Please find below the density and volume per atom of 13 crystals of space group Immm, which I calculated with PBEsol in the unnamed code. The mean atomic mass in the table is not a result of the calculations. It follows directly from the formula.

```
crystal      mean atomic mass (u)  density (g/cm³)  volume per atom (Å³)
AuPd2                      136.60             14.8                 15.34
CuPb2O3                     87.66              9.8                 14.81
CoIr2Si6                    67.99              7.9                 14.26
ZrHf2Se6                   102.45              7.6                 22.44
AlIn2N3                     49.77              7.4                 11.22
Y2TaAs3O                    85.65              6.9                 20.75
Ba2CuO3                     64.37              6.5                 16.55
In2Se3                      93.31              6.0                 26.04
BaSrCo6O8                   44.16              5.4                 13.49
TiNb2VO8                    34.38              5.2                 10.90
NaLiCu2O2                   31.50              3.9                 13.29
NaCr2CuF8                   28.54              3.8                 12.38
Li4AgBr2Cl3                 40.18              3.6                 18.69
```

There is a general tendency for the mean atomic mass to be higher where the volume per atom is larger. This does not hold for Li4AgBr2Cl3 and CoIr2Si6. The volume per atom of Li4AgBr2Cl3 is larger, at 18.69 Å³ against 14.26 Å³, but its mean atomic mass is lower, at 40.18 u against 67.99 u.

Another exception is Y2TaAs3O, whose volume per atom of 20.75 Å³ is larger than that of AuPd2 (15.34 Å³), while its mean atomic mass (85.65 u) is nonetheless lower than the value for AuPd2 (136.60 u). Of the crystals in the table, In2Se3 has the largest volume per atom, at 26.04 Å³, and TiNb2VO8 has the smallest volume per atom, at 10.90 Å³.